This table holds the maximum gap near the Fermi level and distance to the site's neighbours of 7 chlorine-doped crystals that contain oxygen. The numbers come from r2SCAN+D3(BJ)-ATM calculations run in the unnamed plane-wave code.

| crystal | crystal structure | defect | max. gap near the Fermi level (eV) | mean distance to neighbours (Å) |
|---|---|---|---|---|
| SrTiO3 | cubic perovskite | Cl-doped, cell of 40 atoms | 2.2 | 2.252 |
| MgSb2O6 | P4_2/mnm | Cl-doped, cell of 36 atoms | 1.6 | 2.373 |
| ZnO | wurtzite | Cl-doped, cell of 36 atoms | 1.2 | 2.395 |
| SnO2 | P4_2/mnm | Cl-doped, cell of 48 atoms | 1.5 | 2.429 |
| Mg2ZnCdO4 | P4/mmm | Cl-doped, cell of 32 atoms | 0.9 | 2.437 |
| KNbO3 | Amm2 | Cl-doped, cell of 40 atoms | 2.0 | 2.491 |
| ThO2 | I4/mmm | Cl-doped, −2% biaxial strain in the (001) plane, cell of 24 atoms | 4.4 | 2.571 |

Cl-doped ThO2 has the largest distance to the site's neighbours in the table, with 2.571 Å. Cl-doped SrTiO3 has the smallest distance to the site's neighbours, with 2.252 Å. Knowing the maximum gap near the Fermi level of a crystal in this table does not help you guess its distance to the site's neighbours.